The table lists the maximum zone-centre phonon frequency without LO shift, mean nearest-neighbour distance, Young's modulus and density of 15 crystals of space group Cm, calculated with SevenNet-l3i5+D3(BJ) in SevenNet 0.13.0.

```
crystal	max. phonon at Γ, no LO shift (cm⁻¹)	mean nearest-neighbour distance (Å)	Young's modulus (GPa)	density (g/cm³)
Bi5SbTe5Se4	158.55	2.952	40.3	7.60
ScInTe3	229.57	2.887	25.1	6.12
GaIn5Se6	246.04	2.608	32.1	5.36
Ga3In5Te3Se5	256.65	2.614	27.1	5.39
In4TeSeS2	268.45	2.592	29.4	5.08
MgCd2HgSe4	271.53	2.615	34.1	5.62
Ga6TeSe5	277.17	2.475	34.8	5.08
Cd7HgSe2S6	277.67	2.556	34.2	5.29
HfSn2Se5S	287.18	2.652	43.5	6.22
Mg2ZnHgSe4	287.70	2.528	39.5	5.03
Zr2Se3S	324.24	2.628	52.9	5.18
Ga6SeS5	325.44	2.352	37.9	4.13
Zn7HgSe2S6	328.39	2.361	63.5	4.97
Mg7HgSe2S6	381.17	2.457	43.6	3.17
Sc3AlInN5	649.35	2.161	297.4	5.24
```

With 297.4 GPa, the Young's modulus of Sc3AlInN5 is the highest in the set. With 25.1 GPa, that of ScInTe3 is the lowest. Crystals with a higher maximum zone-centre phonon frequency without LO shift tend to have a higher Young's modulus, although not without exception. Compared with Bi5SbTe5Se4, MgCd2HgSe4 has a higher maximum zone-centre phonon frequency without LO shift (271.53 cm⁻¹ against 158.55 cm⁻¹) and nevertheless a lower Young's modulus (34.1 GPa against 40.3 GPa). A further exception is Ga6SeS5: its maximum zone-centre phonon frequency without LO shift of 325.44 cm⁻¹ is higher than that of HfSn2Se5S (287.18 cm⁻¹), yet its Young's modulus of 37.9 GPa is lower than that of HfSn2Se5S (43.5 GPa).